**Films that contain palladium, work function and density of states near the Fermi level**

For 20 films that contain palladium, we calculated the work function and density of states near the Fermi level with r2SCAN, using the unnamed code. The results are collected in the following table. For the geometry, we used structures that had already been relaxed with PBE.

| crystal | crystal structure | film | work function (eV) | DOS within 0.2 eV of the Fermi level (states/eV per atom) |
|---|---|---|---|---|
| PdPtF6(11-20) | R-3 | 5.3 Å | 8.1 | 1.116 |
| NiPd(10-11) | R-3m | 4.6 Å | 4.9 | 0.988 |
| Ti3Pd5(110) | P4/mmm | 7.0 Å | 4.4 | 0.788 |
| BaPd2BiSb(010) | Pmm2 | 7.3 Å | 3.7 | 0.736 |
| Fe6CoPd(010) | – | 8 Å, Pd at the surface | 4.9 | 0.718 |
| PdSe2(111) | Pa-3 | 7.3 Å | 5.6 | 0.653 |
| Ti3CoPd2Ge3(110) | Amm2 | 7.1 Å | 4.2 | 0.618 |
| Sr4PdPb(100) | Pmn2_1 | 10.7 Å | 2.6 | 0.596 |
| Ni3PdSi4(010) | P2_1/m | 5.1 Å | 4.6 | 0.451 |
| PdPtSiGe(010) | Pmc2_1 | 12.3 Å | 4.7 | 0.441 |
| AuPdSn8(010) | C222 | 11.8 Å | 4.1 | 0.434 |
| NiPdGe2(100) | Pmn2_1 | 5.4 Å | 4.4 | 0.430 |
| NiPdSi2(010) | P2_1/m | 6.8 Å | 4.7 | 0.386 |
| Mg2Ag15Pd3(100) | – | 10 Å, Mg at the surface | 3.9 | 0.350 |
| MnZnPd4(010) | P2_1/m | 6.2 Å | 4.6 | 0.344 |
| Cd2Ag15Pd3(100) | – | 10 Å, Cd at the surface | 4.1 | 0.334 |
| NiPdSi(10-10) | P-62m | 10.7 Å | 4.8 | 0.322 |
| Ag3Pd(100) | – | 10 Å, Pd at the surface | 4.4 | 0.272 |
| PdPt5Si3(100) | C2 | 6.1 Å | 5.2 | 0.270 |
| PdTe2(10-10) | CdI2 type | 7.1 Å | 4.9 | 0.214 |

PdPtF6(11-20) has the largest work function of all entries (8.1 eV), while Sr4PdPb(100) has the smallest (2.6 eV). The density of states near the Fermi level does not follow the work function in any clear way in this set. Splitting the table helps here: the 3 crystals that contain platinum have an average work function of 6.0 eV, the other crystals one of 4.4 eV.